Crystals of space group R-3m: density of states near the Fermi level, degree of spin polarisation near the Fermi level and maximum atomic spin moment

The table lists the density of states near the Fermi level, degree of spin polarisation near the Fermi level and maximum atomic spin moment of 11 crystals of space group R-3m, calculated with PBE in VASP 6.6.1. Structures were not relaxed with the method used here but earlier, with PBEsol. The mean atomic mass follows from the chemical formula alone and did not need any calculation.

| crystal | mean atomic mass (u) | DOS within 0.2 eV of the Fermi level (states/eV per atom) | degree of spin polarisation (%) | max. spin moment of an atom (μB) |
|---|---|---|---|---|
| Mn2PI | 67 | 0.673 | 27.4 | 2.6 |
| Mn2PCl | 44 | 0.576 | 15.2 | 2.8 |
| Co2Ni2Cu | 60 | 1.095 | 70.7 | 1.6 |
| Mn3CoO4 | 36 | 0.697 | 5.1 | 4.2 |
| In2FeCu4W | 90 | 0.807 | 35.9 | 2.8 |
| Mn2PBr | 55 | 0.615 | 20.2 | 2.7 |
| CoNiW4 | 142 | 1.046 | 5.2 | 0.7 |
| Mn2GaCo4Ge | 61 | 0.402 | 88.7 | 2.8 |
| FeNi3 | 58 | 1.179 | 66.8 | 2.5 |
| MnIn2FeCu4 | 74 | 0.589 | 49.3 | 3.6 |
| In2FeCu4Mo | 79 | 0.818 | 24.2 | 2.8 |

For the degree of spin polarisation near the Fermi level, the extremes are Mn2GaCo4Ge at 88.7 % and Mn3CoO4 at 5.1 %. Sorting by mean atomic mass does not bring the degree of spin polarisation near the Fermi level into any recognisable order for this set. For Mn2PCl 15.2 %, Mn2PBr 20.2 %, Mn2PI 27.4 %, where a single element moves down its group, the degree of spin polarisation near the Fermi level rises every time.